**Crystals that contain carbon: formation energies**

The table lists the formation energies of 12 crystals that contain carbon, calculated with PBEsol in VASP 6.6.1. Unlike the other columns, the mean atomic mass comes from the formula alone, not from the calculations.

| crystal | structure | mean atomic mass (u) | formation energy (eV/atom) |
|---|---|---|---|
| B4C | R-3m | 11 | −0.034 |
| Ti2BC | P2_1/m | 30 | −0.818 |
| TiCrAlC | P3m1 | 35 | −0.493 |
| Si12Sn3C | P3m1 | 44 | 0.185 |
| Si5Ge4C | Imm2 | 44 | 0.130 |
| Ti4AsC | I-4m2 | 46 | −0.268 |
| ZrTiMo2C4 | C2/m | 47 | −0.498 |
| Zr3C2N | P6_3/mcm | 52 | −1.157 |
| TaNbC2 | Fd-3m | 74 | −0.658 |
| NbPbC2 | P-3m1 | 81 | 0.767 |
| CrW3C2N2 | Fmm2 | 82 | −0.375 |
| Lu4TeSeC2 | R3m | 116 | −0.533 |

The formation energy ranges from −1.157 eV/atom for Zr3C2N to 0.767 eV/atom for NbPbC2. In this table, the mean atomic mass and the formation energy show no clear relation. NbPbC2 and CrW3C2N2 have nearly the same mean atomic mass (81 u and 82 u) but clearly different formation energies (0.767 eV/atom and −0.375 eV/atom).